# Density, formation energy, Fermi velocity and volume per atom for crystals that contain lead: calculated values

For 7 crystals that contain lead, we calculated density, formation energy, Fermi velocity and volume per atom with PBEsol as implemented in Quantum ESPRESSO 7.5, and the results are collected below.

| crystal | structure | density (g/cm³) | formation energy (eV/atom) | mean Fermi velocity (×10⁵ m/s) | volume per atom (Å³) |
|---|---|---|---|---|---|
| In2Pb | antifluorite | 7.702 | 0.147 | 7.735 | 31.4 |
| LiSnPb2 | Heusler | 8.574 | -0.087 | 7.957 | 26.1 |
| RhPb | R-3m | 13.518 | 0.130 | 6.415 | 19.0 |
| ZnPbTe2 | R-3m | 7.969 | -0.235 | 6.151 | 27.5 |
| PtPbTeSe | R3m | 10.140 | -0.243 | 7.171 | 24.9 |
| SiPb | I-4m2 | 8.361 | 0.502 | 12.058 | 23.4 |
| GeSn2Pb | P3m1 | 6.519 | 0.168 | 4.152 | 32.9 |

The highest density in the table belongs to RhPb (13.518 g/cm³), the lowest to GeSn2Pb (6.519 g/cm³). On the whole, a crystal with a larger volume per atom usually has a lower density. Look at LiSnPb2 and SiPb to see that the rule is not strict: LiSnPb2 has a larger volume per atom (26.1 Å³ against 23.4 Å³), but a higher density (8.574 g/cm³ against 8.361 g/cm³). Density is the mean atomic mass divided by the volume per atom. With mass in u and volume in Å³, multiply by 1.6605 to get g/cm³.